This table gives band gap, maximum zone-centre phonon frequency without LO shift and refractive index for 8 crystals that contain carbon. The values are not measured. They were calculated with PBE, using VASP.

| crystal | structure | band gap (eV) | max. phonon at Γ, no LO shift (cm⁻¹) | long-wavelength refractive index |
|---|---|---|---|---|
| SnC7 | P-43m | 1.42 | 1149.3 | 2.7 |
| MgCdC2O6 | R-3 | 3.51 | 1387.0 | 1.8 |
| CaCO3 | Ama2 | 4.59 | 1509.4 | 1.6 |
| Si2GeC3 | P6_3mc | 1.93 | 902.7 | 2.7 |
| SrC2 | C2/c | 2.30 | 1867.2 | 1.9 |
| LiC | Immm | 3.30 | 1881.9 | 1.8 |
| CO2 | P6_322 | 5.46 | 1307.3 | 1.8 |
| MgCO3 | R-3c | 4.97 | 1415.8 | 1.7 |

- If we take the 4 crystals that contain oxygen, their average refractive index is 1.7. The remaining crystals average 2.3.
- In general, the refractive index is lower where the band gap is larger, although there are exceptions.
- CO2 and CaCO3 do not follow this tendency. CO2 has the larger band gap (5.46 eV against 4.59 eV), but its refractive index is higher (1.8 against 1.6).